For 9 crystals that contain manganese, the density and net spin moment per atom given here were obtained from calculations with PBEsol, performed in VASP.

```
crystal	structure	density (g/cm³)	net moment per atom (μB)
Li2MnSiO4	I-42m	3.2	0.000
MnAl3	Cu3Au type	4.1	0.487
Ca2MnCuO6	P4/mmm	4.7	0.230
MnTe	Cmc2_1	5.2	0.000
VMnP2	P-3m1	5.6	0.298
La2MnCoSiGe	Pm	6.9	0.158
Mn2NiPdSb2	R3m	8.1	1.334
MnFe3Ni4	P2/m	8.8	1.480
MnAgPtSn	F-43m	11.9	1.005
```

The table shows a tendency for the net spin moment per atom to increase along with the density, such that crystals with a higher density mostly have a larger net spin moment per atom. La2MnCoSiGe and MnAl3 do not follow the tendency. The density is 6.9 g/cm³ for La2MnCoSiGe and 4.1 g/cm³ for MnAl3, so higher for La2MnCoSiGe, while the net spin moment per atom of La2MnCoSiGe (0.158 μB) is smaller than that of MnAl3 (0.487 μB).